Calculated elastic constant C11, Debye temperature and maximum zone-centre phonon frequency without LO shift of crystals that contain iridium

The data set covers 10 crystals that contain iridium. For each of them it gives the elastic constant C11, Debye temperature and maximum zone-centre phonon frequency without LO shift, calculated with PBEsol using Quantum ESPRESSO.

| crystal | structure | C11 (GPa) | elastic Debye temperature (K) | max. phonon at Γ, no LO shift (cm⁻¹) |
|---|---|---|---|---|
| NbIr3 | Cu3Au type | 567 | 460 | 173 |
| HfIr3 | Cu3Au type | 454 | 383 | 179 |
| VIr3 | Cu3Au type | 597 | 489 | 185 |
| NbRhIr2 | P4/mmm | 533 | 472 | 208 |
| ZrIr3 | Cu3Au type | 445 | 404 | 211 |
| TaRh2Ir | P4/mmm | 498 | 456 | 228 |
| Ir2Sb | antifluorite | 322 | 268 | 229 |
| Al2Ir | antifluorite | 200 | 299 | 324 |
| LiIn2Ir | Heusler | 143 | 265 | 331 |
| AuIrS2 | R-3m | 176 | 248 | 462 |

Sorting by Debye temperature brings out a trend: the elastic constant C11 is mostly higher where the Debye temperature is higher, even if not in every case. Not every pair follows this. NbRhIr2 has a higher Debye temperature than NbIr3, 472 K against 460 K, yet its elastic constant C11 is lower: 533 GPa against 567 GPa. Of all entries, VIr3 has the highest Debye temperature (489 K) and AuIrS2 the lowest (248 K).